Computed minimum direct gaps for crystals that contain tantalum

Calculated values of the minimum direct gaps for 6 crystals that contain tantalum are summarized below. The calculations used LDA as implemented in SIESTA. The crystal structures had been relaxed with HSE06 before these calculations. Only the mean atomic mass is not a computed quantity here, as it is determined by the formula.

```
crystal                   mean atomic mass (u)  minimum direct gap (eV)
Ba2TaBiO6 (C2/m)                            76                    2.514
TaNO (P2_1/c)                               70                    2.057
ScHfTaO6 (P4_2nm)                           56                    3.342
KTaO3 (cubic perovskite)                    54                    2.652
TaGaO4 (P2/c)                               52                    3.517
ScTaO4 (P2/c)                               48                    4.000
```

As a rule, though not without exceptions, the crystals with the higher mean atomic masses show the smaller minimum direct gaps. Compared with TaNO, Ba2TaBiO6 has a higher mean atomic mass (76 u versus 70 u) but a minimum direct gap that is larger (2.514 eV versus 2.057 eV), contrary to the general tendency. Of all entries, ScTaO4 shows the largest minimum direct gap and TaNO the smallest, at 4.000 eV and 2.057 eV respectively.